Density of states near the Fermi level and maximum shift of a host atom of point defects in crystals that contain selenium

For 12 point defects in crystals that contain selenium, the table gives density of states near the Fermi level and maximum shift of a host atom as calculated with PBE+D3(BJ) in VASP 6.6.1.

| crystal | crystal structure | defect | DOS within 0.4 eV of the Fermi level (states/eV per atom) | max. shift of a host atom (Å) |
|---|---|---|---|---|
| TaWSeS3 | P3m1 | Ta interstitial, cell of 25 atoms | 0.315 | 2.994 |
| ZrPtTeSe3 | P3m1 | Pt vacancy, cell of 23 atoms | 0.345 | 0.750 |
| ScNbSe2S2 | P3m1 | Sc vacancy, cell of 23 atoms | 0.652 | 0.565 |
| NbSeS | P6_3mc | Nb vacancy, cell of 23 atoms | 0.544 | 0.536 |
| PtSnSe3S | P3m1 | S interstitial, cell of 25 atoms | 0.173 | 0.462 |
| PtSeS | P3m1 | Cu interstitial, cell of 28 atoms | 0.272 | 0.217 |
| TaWMo2Se8 | P-6m2 | H interstitial, cell of 37 atoms | 0.301 | 0.099 |
| Hf2TeSe2S | P3m1 | S-on-Te antisite, cell of 24 atoms | 0.394 | 0.098 |
| HfTiTe2Se2 | P3m1 | Hf-on-Ti antisite, cell of 24 atoms | 0.325 | 0.082 |
| TaW3Se8 | P-6m2 | Se vacancy (site 2 of 4), cell of 35 atoms | 0.221 | 0.081 |
| VTeSe | P-6m2 | Te-on-Se antisite, cell of 24 atoms | 0.641 | 0.069 |
| TiWMo2Se8 | P-6m2 | Mo vacancy, cell of 35 atoms | 0.440 | 0.044 |

Looking at the maximum shift of a host atom alone, the range runs from 0.044 Å for the Mo vacancy in TiWMo2Se8 to 2.994 Å for the Ta interstitial in TaWSeS3. Across the table, the density of states near the Fermi level and the maximum shift of a host atom vary without a clear connection. A mean maximum shift of a host atom of 1.058 Å belongs to the 3 crystals that contain tantalum. For the remaining crystals it is 0.314 Å.